## Band gap, elastic constant C12, Young's modulus and Poisson's ratio for a set of crystals that contain silicon

For 13 crystals that contain silicon, the band gap, elastic constant C12, Young's modulus and Poisson's ratio were calculated with the unnamed plane-wave code at the LDA level and are given in the table.

```
crystal,structure,band gap (eV),C12 (GPa),Young's modulus (GPa),Poisson's ratio
TiSi5N8,I-4,2.73,245.31,265.5,0.3220
MnCo2Si,Heusler,0.00,211.64,315.9,0.3002
NbAlSiGeO8,I-4m2,3.43,149.56,199.7,0.3603
Si7SnC8,F-43m,1.40,138.20,401.6,0.1894
WSi2,I4/mmm,0.00,127.99,478.8,0.1664
SiSn3C4,P-43m,1.71,115.98,261.7,0.2321
Ti2Pt2SiGe,P-4m2,0.87,104.94,188.9,0.3279
LuNbSiGeO8,I-4m2,3.07,81.80,253.0,0.3119
CaCoNiSi2,I-4m2,0.00,65.37,168.4,0.2787
LaNbSi2O8,I-4m2,2.39,56.72,191.2,0.3412
Si7Ge8Sn,F-43m,0.35,52.83,132.9,0.2225
Si2Sn3C,I-4m2,0.00,43.26,107.0,0.2747
CaSiF6,Fm-3m,7.44,15.27,80.8,0.3281
```

Of all crystals in the table, TiSi5N8 has the highest elastic constant C12, at 245.31 GPa. CaSiF6 has the lowest, at 15.27 GPa. The Young's modulus and the elastic constant C12 tend to increase together: crystals with a higher Young's modulus mostly have a higher elastic constant C12.

The trend is broken by WSi2 and TiSi5N8. With 478.8 GPa, WSi2 has a higher Young's modulus than TiSi5N8 with 265.5 GPa, but the elastic constant C12 of WSi2 (127.99 GPa) is lower than that of TiSi5N8 (245.31 GPa). The same kind of exception occurs for SiSn3C4 and NbAlSiGeO8. Although SiSn3C4 has the higher Young's modulus of the two (261.7 GPa against 199.7 GPa), its elastic constant C12 is lower: 115.98 GPa against 149.56 GPa. For TiSi5N8 and SiSn3C4, the Young's modulus is nearly the same (265.5 GPa, 261.7 GPa), whereas the elastic constant C12 is 245.31 GPa for TiSi5N8 and 115.98 GPa for SiSn3C4.